**Crystals that contain tantalum compared by minimum direct gaps**

Calculations with RPBE in GPAW give the minimum direct gaps of 8 crystals that contain tantalum, collected in the table below. The structures themselves come from an earlier relaxation with PBE. The mean atomic mass is not a result of the calculations. It follows directly from the chemical formula.

```
crystal    structure  mean atomic mass (u)  minimum direct gap (eV)
LaTaPb2O6       Pmm2                  83.0                     2.25
LiTaO3        P4/mbm                  47.2                     2.80
Li2TaNbO6      Fm-3m                  38.4                     2.00
Rb2TaNbO6      Fm-3m                  54.1                     1.73
TaAu3Se3S        R3m                 130.1                     1.05
Li2TaAsO6         R3                  36.6                     3.09
TaNbAg2O6     P4/mmm                  58.6                     1.85
Li2TaAsO6        R-3                  36.6                     3.13
```

Li2TaAsO6 (R-3) tops the list for minimum direct gap with 3.13 eV, while TaAu3Se3S comes last with 1.05 eV. Where the minimum direct gap is larger, the mean atomic mass is mostly lower.

The tendency has exceptions, among them LaTaPb2O6 and Rb2TaNbO6. Although the minimum direct gap of LaTaPb2O6 is larger, at 2.25 eV against 1.73 eV, its mean atomic mass is higher: 83.0 u against 54.1 u. For minimum direct gap, the 4 crystals that contain lithium average 2.75 eV, against 1.72 eV for the others.